## Results for crystals of space group P3m1: maximum atomic spin moment and lattice parameter a

For 16 crystals of space group P3m1, the maximum atomic spin moment and lattice parameter a were calculated with PBE+D3(BJ) using VASP, and the results are given below.

| crystal | max. spin moment of an atom (μB) | a (Å) |
|---|---|---|
| CoSO | 0.154 | 3.02 |
| TiSnSeS3 | 0.086 | 3.56 |
| ReMoSe3S | 0.151 | 3.24 |
| Hf3V2Te2Se8 | 1.335 | 3.62 |
| Nb2VWS8 | 0.833 | 3.22 |
| Zr2VTe3Se3 | 1.331 | 3.70 |
| TiReMo2S8 | 0.474 | 3.19 |
| TiVSe2S2 | 0.809 | 3.29 |
| Re2Te3Se | 0.553 | 3.52 |
| VPd2Te4Se2 | 1.625 | 3.85 |
| Hf2VTe3Se3 | 1.339 | 3.69 |
| TiVTe2S2 | 0.516 | 3.41 |
| VReTeS3 | 0.601 | 3.29 |
| VWTe2Se2 | 0.790 | 3.40 |
| HfVPtTe6 | 1.654 | 3.90 |
| VReSeS3 | 0.536 | 3.14 |

Of all entries, the maximum atomic spin moment of HfVPtTe6 was largest (1.654 μB), and that of TiSnSeS3 was smallest (0.086 μB). Crystals with a larger maximum atomic spin moment mostly had a larger lattice parameter a as well. Against this tendency, the lattice parameter a of Nb2VWS8 (3.22 Å) was smaller than that of TiSnSeS3 (3.56 Å), even though its maximum atomic spin moment was larger (0.833 μB against 0.086 μB). Of the entries, 3 contain hafnium. Their mean maximum atomic spin moment was 1.443 μB, compared with 0.651 μB for the others.